# Surface energy relative to the bulk and H2, electron affinity, minimum direct gap and ionisation energy in films that contain silicon, computed values

Below are surface energy relative to the bulk and H2, electron affinity, minimum direct gap and ionisation energy for 7 films that contain silicon. All numbers come from r2SCAN calculations run in VASP 6.6.1.

```
crystal,crystal structure,film,surface energy against bulk and H2 (J/m²),electron affinity (eV),minimum direct gap (eV),ionisation energy (eV)
Si5C(100),I-4m2,"7.1 Å, H-capped",-0.4,3.8,0.4,4.213
SiGe3(100),C2/m,"19.5 Å, H-capped",0.3,3.6,0.9,4.515
SiSn(010),Imm2,"7.4 Å, H-capped",0.2,3.6,1.2,4.841
SiGe(010),Cm,"7.9 Å, H-capped",0.2,3.3,1.4,4.709
Si5Sn(11-20),P3m1,"7.9 Å, H-capped",0.1,3.4,1.4,4.826
Si2Ge(11-20),P3m1,"5.8 Å, H-capped",0.2,3.1,1.7,4.894
SiC(10-10),P6_3mc,"5.4 Å, H-capped",0.0,1.7,3.6,5.295
```

In general, minimum direct gap and ionisation energy go up together here, with a few departures. Compare SiGe(010) with SiSn(010). The minimum direct gap of SiGe(010) is 1.4 eV, that of SiSn(010) 1.2 eV, and yet the ionisation energy of SiGe(010) (4.709 eV) is lower than that of SiSn(010) (4.841 eV). The ionisation energy ranges from 4.213 eV for Si5C(100) to 5.295 eV for SiC(10-10).